Calculations with HISS+SOC in the unnamed code provide the band gaps of the 6 crystals that contain tellurium shown in the table below. These calculations start from structures that had already been relaxed with rVV10. The mean atomic mass given in the table is not a result of the calculations but follows directly from the formula.

```
crystal	structure	band gap (eV)	mean atomic mass (u)
GaTe	Cm	0.772	98.66
Ga2Te2Se	R-3m	0.000	94.72
Ga4Te3Se	Pm	0.883	92.58
Ga2TeSe	Pm	1.161	86.50
Sc2Te2Se	R-3m	0.867	84.82
Ga4TeSe3	Pm	1.322	80.43
```

- Of the crystals listed, Ga4TeSe3 has the largest band gap, at 1.322 eV, and Ga2Te2Se the smallest band gap, at 0.000 eV.
- The table shows a broad inverse tendency: where the band gap is larger, the mean atomic mass is usually lower.
- GaTe departs from this trend. Its band gap is larger than that of Ga2Te2Se (0.772 eV against 0.000 eV), yet its mean atomic mass is higher (98.66 u against 94.72 u).